Results for crystals that contain titanium: minimum optical phonon frequency and degree of spin polarisation near the Fermi level

For 7 crystals that contain titanium, I calculated the minimum optical phonon frequency and degree of spin polarisation near the Fermi level with PBEsol, using VASP 6.6.1. The values are collected below.

```
crystal	structure	min. optical phonon at Γ (cm⁻¹)	degree of spin polarisation (%)
TiVO3	cubic perovskite	-200	99
TiAl2Ru	Heusler	146	55
TiCo3C	Pm-3m	120	33
TiVSi	half-Heusler	176	30
Ti3Sn	Fm-3m	160	29
ZrTiN2	P-6m2	212	15
TiAlRu	I4mm	190	3
```

The degree of spin polarisation near the Fermi level ranges from 3 % for TiAlRu to 99 % for TiVO3. Crystals with a higher degree of spin polarisation near the Fermi level tend to have a lower minimum optical phonon frequency, although the trend is not strict. Compare TiAl2Ru with TiCo3C. The degree of spin polarisation near the Fermi level is 55 % for TiAl2Ru and 33 % for TiCo3C, so it is higher for TiAl2Ru, yet the minimum optical phonon frequency of TiAl2Ru, 146 cm⁻¹, is higher than the 120 cm⁻¹ of TiCo3C. For clarity, a negative value in the frequency column should be read as an imaginary frequency, which means the structure is not stable as given.